The table below lists the band gap and formation energy of 8 crystals that contain potassium, all calculated with PBE+D3(BJ) in Quantum ESPRESSO 7.5.

| crystal | structure | band gap (eV) | formation energy (eV/atom) |
|---|---|---|---|
| KHg3O2 | Pmma | 0.0 | -0.1410 |
| KNaHgTe2 | P-4m2 | 0.0 | -0.4058 |
| K2Be2SbAs | P-6m2 | 0.5 | -0.2509 |
| K5PH2 | P4/mmm | 0.6 | -0.1719 |
| KBiO2 | P4mm | 0.8 | -1.2449 |
| K4SrSe2F2 | P4/mmm | 1.2 | -1.7206 |
| KBH8O7 | P-1 | 4.0 | -1.2644 |
| K2MgF4 | I4/mmm | 6.6 | -3.2041 |

As a rule, though with exceptions, the band gap is smaller where the formation energy is higher. This does not hold for K5PH2 and KNaHgTe2, though: the formation energy of K5PH2 is higher (-0.1719 eV/atom compared with -0.4058 eV/atom), yet its band gap is larger than that of KNaHgTe2 (0.6 eV compared with 0.0 eV). With formation energy values of -1.2449 eV/atom and -1.2644 eV/atom, KBiO2 and KBH8O7 are almost level. Their band gap is not, at 0.8 eV for KBiO2 and 4.0 eV for KBH8O7. KHg3O2 has the highest formation energy in the table at -0.1410 eV/atom, and K2MgF4 the lowest at -3.2041 eV/atom. Not all of these crystals are necessarily makeable, and these calculations can't settle that. Some exist only on paper.